### Table of crystals of two elements with formation energy and maximum atomic spin moment

The table lists formation energy and maximum atomic spin moment for 6 crystals of two elements. We compute all values with r2SCAN in VASP.

| crystal | structure | formation energy (eV/atom) | max. spin moment of an atom (μB) |
|---|---|---|---|
| Co7Ni | Pmm2 | −0.0146 | 1.84 |
| AlCo2 | P-3m1 | −0.3566 | 2.17 |
| CoPt7 | Fm-3m | −0.0866 | 2.35 |
| MnRu | Imma | −0.0286 | 3.63 |
| FeO | rock salt | −1.2668 | 3.68 |
| HoBi | rock salt | −1.1767 | 3.80 |

The formation energy spans from −1.2668 eV/atom for FeO to −0.0146 eV/atom for Co7Ni. We see a general tendency for a larger maximum atomic spin moment to go with a lower formation energy. Not every pair follows the pattern. For MnRu and AlCo2, the maximum atomic spin moments are 3.63 μB and 2.17 μB, so MnRu has the larger maximum atomic spin moment, yet the formation energies are −0.0286 eV/atom and −0.3566 eV/atom, and the formation energy of MnRu is the higher one.